## Crystals that contain gallium: calculated volume per atom, density and band gap

Listed below are 12 crystals that contain gallium with their volume per atom, density and band gap, all calculated with rSCAN in VASP.

| crystal | structure | volume per atom (Å³) | density (g/cm³) | band gap (eV) |
|---|---|---|---|---|
| Li3AlGa2O6 | C2/m | 8.0 | 4.902 | 2.663 |
| AlGa2N3 | P-3m1 | 9.0 | 6.422 | 2.269 |
| GaAlN2 | Pmn2_1 | 10.9 | 4.765 | 3.480 |
| YGa2N3 | P-3m1 | 11.1 | 6.751 | 1.589 |
| ScAlGaInN4 | Pm | 12.9 | 5.032 | 2.230 |
| GaIn2N3 | P3m1 | 14.2 | 6.657 | 0.274 |
| GaInS3 | R3c | 20.2 | 4.626 | 0.821 |
| GaAlP2 | Pmc2_1 | 20.3 | 3.237 | 1.704 |
| GaAs | wurtzite | 22.8 | 5.272 | 0.894 |
| AlGaBiP | Pmm2 | 25.8 | 5.425 | 0.000 |
| GaHgSbSe | R3m | 29.2 | 6.689 | 0.000 |
| GaIn2Sb2As | P3m1 | 30.9 | 5.529 | 0.000 |

- GaIn2Sb2As has the largest volume per atom in the table, at 30.9 Å³, and Li3AlGa2O6 the smallest, at 8.0 Å³.
- As a rule, though not always, the entries with a larger volume per atom show a smaller band gap.
- GaAlP2 and GaIn2N3 run against this tendency: GaAlP2 has the larger volume per atom of the two (20.3 Å³ against 14.2 Å³), yet its band gap is larger (1.704 eV against 0.274 eV).
- Similar volume per atom need not mean similar band gap: GaAlN2 (10.9 Å³, 3.480 eV) and YGa2N3 (11.1 Å³, 1.589 eV) show this.
- Averaged over the 5 crystals that contain nitrogen, the volume per atom is 11.6 Å³. For the rest, it is 22.5 Å³.